## Computed formation energy and net spin moment per atom across crystals of three elements

Calculated formation energy and net spin moment per atom are given for 11 crystals of three elements, using PBE+U as implemented in VASP 6.6.1. The mean atomic mass is not a calculated result but follows from the formula.

| crystal | formation energy (eV/atom) | net moment per atom (μB) | mean atomic mass (u) |
|---|---|---|---|
| Ni2S3O9 (P6_3/m) | −1.47 | 0.00 | 25.54 |
| CoSiO3 (R-3) | −2.38 | 0.00 | 27.00 |
| Fe3SbF12 (Im-3m) | −2.63 | 0.31 | 32.33 |
| Nb2Mn4O9 (P-3c1) | −2.54 | 0.00 | 36.64 |
| Nb2VO6 (P4_2/mnm) | −2.88 | 0.00 | 36.97 |
| BaVO3 (P1) | −2.88 | 0.20 | 47.25 |
| VCd2O4 (P4_322) | −1.85 | 0.14 | 48.54 |
| TaCoO4 (I4_1md) | −2.43 | 0.00 | 50.65 |
| GdAsP2 (C2/m) | −0.60 | 0.89 | 73.53 |
| Eu2Rh5B4 (Fmmm) | −0.58 | 1.25 | 78.34 |
| EuWC2 (Pnma) | 0.11 | 1.74 | 89.96 |

A mean net spin moment per atom of 0.05 μB is found for the 7 crystals that contain oxygen. The remaining crystals average 1.05 μB. The data show a tendency for net spin moment per atom to be larger where mean atomic mass is higher. An exception is TaCoO4, whose mean atomic mass of 50.65 u exceeds that of Fe3SbF12 (32.33 u), yet whose net spin moment per atom (0.00 μB) is smaller than that of Fe3SbF12 (0.31 μB).